# Point defects in crystals that contain silver: defect formation energy and density of states near the Fermi level

Here we turn to 9 point defects in crystals that contain silver. Their defect formation energy and density of states near the Fermi level, as calculated with PBEsol in Quantum ESPRESSO, are listed in the table that follows.

| crystal | crystal structure | defect | defect formation energy (eV) | DOS within 0.4 eV of the Fermi level (states/eV per atom) |
|---|---|---|---|---|
| Ag2F | CdI2 type | Ag interstitial, cell of 28 atoms | 2.9 | 0.1 |
| BaAg4Sb2 | R-3m | Ag vacancy (7-fold site), cell of 27 atoms | 0.4 | 0.2 |
| LiAgIr2O6 | R3 | Ag-on-Li antisite, cell of 40 atoms | 3.9 | 0.7 |
| MgAg | R-3m | Ag vacancy, cell of 31 atoms | 0.8 | 0.3 |
| InAg5SnSb | Pmm2 | Sn-on-In antisite, cell of 32 atoms | 0.2 | 0.3 |
| Ti2Ag | I4/mmm | Ti-on-Ag antisite, +2% biaxial strain in the (001) plane, cell of 27 atoms | 0.6 | 0.9 |
| LiAg3 | P6_3/mmc | Ag vacancy, cell of 23 atoms | 0.9 | 0.3 |
| CdAg | CsCl type | Ag-on-Cd antisite, cell of 32 atoms | 0.0 | 0.3 |
| Ni4CuAgSn2 | R-3m | Cu vacancy, cell of 31 atoms | 1.1 | 0.6 |

The defect formation energy ranges from 0.0 eV for the Ag-on-Cd antisite in CdAg up to 3.9 eV for the Ag-on-Li antisite in LiAgIr2O6. For these crystals, knowing the defect formation energy tells us little about the density of states near the Fermi level, since the two are not clearly related here.

The energies listed are those of neutral defects, where atoms are exchanged with the pure elements.